## Results for films with (10-10) faces: work function, maximum atomic spin moment and density of states near the Fermi level

Each row of the table is one of 9 films with (10-10) faces. The columns hold work function, maximum atomic spin moment and density of states near the Fermi level, and these were computed in the unnamed plane-wave code with r2SCAN. A different method, PBEsol, was used to relax the structures first.

| crystal | crystal structure | film | work function (eV) | max. spin moment of an atom (μB) | DOS within 0.2 eV of the Fermi level (states/eV per atom) |
|---|---|---|---|---|---|
| Ni(10-10) | hcp | 16.9 Å | 4.77 | 0.9 | 1.519 |
| Co2Rh(10-10) | P-3m1 | 8.9 Å | 4.78 | 2.1 | 0.914 |
| FeNi(10-10) | R-3m | 5.7 Å | 4.57 | 3.1 | 0.886 |
| MnFe2(10-10) | P-3m1 | 6.8 Å | 4.04 | 3.6 | 0.828 |
| Co(10-10) | hcp | 12.8 Å | 4.76 | 2.0 | 0.793 |
| NiPd(10-10) | R-3m | 6.1 Å | 4.75 | 1.1 | 0.774 |
| FeSn(10-10) | P6/mmm | 12.0 Å | 4.28 | 2.6 | 0.621 |
| Hf2Mn5Pd3Ge5(10-10) | – | 10 Å, Hf at the surface | 3.79 | 3.7 | 0.510 |
| MnPdGe(10-10) | – | 10 Å, Pd at the surface | 4.45 | 3.9 | 0.320 |

Most crystals with a larger work function have a smaller maximum atomic spin moment. This is a tendency, not a strict rule. Co2Rh(10-10) and NiPd(10-10) go against this tendency. Co2Rh(10-10) has the larger work function of the two (4.78 eV and 4.75 eV), but its maximum atomic spin moment of 2.1 μB is larger than that of NiPd(10-10), which is 1.1 μB. MnPdGe(10-10) and MnFe2(10-10) also go against the tendency. With 4.45 eV, the work function of MnPdGe(10-10) is larger than the 4.04 eV of MnFe2(10-10). Its maximum atomic spin moment, however, is larger, at 3.9 μB compared with 3.6 μB. Co2Rh(10-10) has the largest work function in the table, 4.78 eV. At the other end, Hf2Mn5Pd3Ge5(10-10) has the smallest work function, 3.79 eV. Averaged over the 3 crystals that contain manganese, the work function is 4.09 eV. Averaged over all other crystals, it is 4.65 eV.